### Elastic constant C44 and transverse speed of sound for a set of crystals that contain tellurium

This table gives the elastic constant C44 and transverse speed of sound of 19 crystals that contain tellurium, as obtained from r2SCAN calculations carried out in VASP.

| crystal | C44 (GPa) | transverse speed of sound (km/s) |
|---|---|---|
| Hg3PbTe4 (P-43m) | 2.4 | 0.68 |
| MgCdTe2 (P-3m1) | 5.6 | 1.45 |
| SnTe2 (Fd-3m) | 11.5 | 1.34 |
| CdHg2Te2Se (P3m1) | 11.6 | 1.38 |
| MgTe (R3m) | 11.7 | 1.90 |
| Cd2TeSe (P3m1) | 11.8 | 1.59 |
| MgBeHg2Te4 (P3m1) | 12.9 | 1.57 |
| Mg4TeS3 (P3m1) | 15.4 | 2.65 |
| PdTe (NiAs type) | 15.4 | 1.47 |
| CdTe (rock salt) | 19.2 | 1.78 |
| Ga2TeSe2 (I4_1md) | 19.6 | 1.95 |
| Cd2TeS (I-42d) | 23.2 | 1.71 |
| Mg2AlCuTe4 (I-42m) | 23.3 | 2.03 |
| CrTe (rock salt) | 24.1 | 2.32 |
| Cd2TeS (P4/mmm) | 28.0 | 2.16 |
| PtTe2 (Pa-3) | 28.8 | 1.69 |
| ThBiTe (P4/nmm) | 30.4 | 1.73 |
| NiTe2 (Pa-3) | 36.2 | 2.16 |
| AlCuTe2 (I-42d) | 37.0 | 2.29 |

The elastic constant C44 ranges from 2.4 GPa for Hg3PbTe4 to 37.0 GPa for AlCuTe2. Looking down the table, one sees that the transverse speed of sound mostly follows the elastic constant C44: crystals with a higher elastic constant C44 usually have a higher transverse speed of sound. ThBiTe is an exception to this trend: its elastic constant C44 is higher than that of Mg4TeS3 (30.4 GPa against 15.4 GPa), yet its transverse speed of sound is lower (1.73 km/s against 2.65 km/s).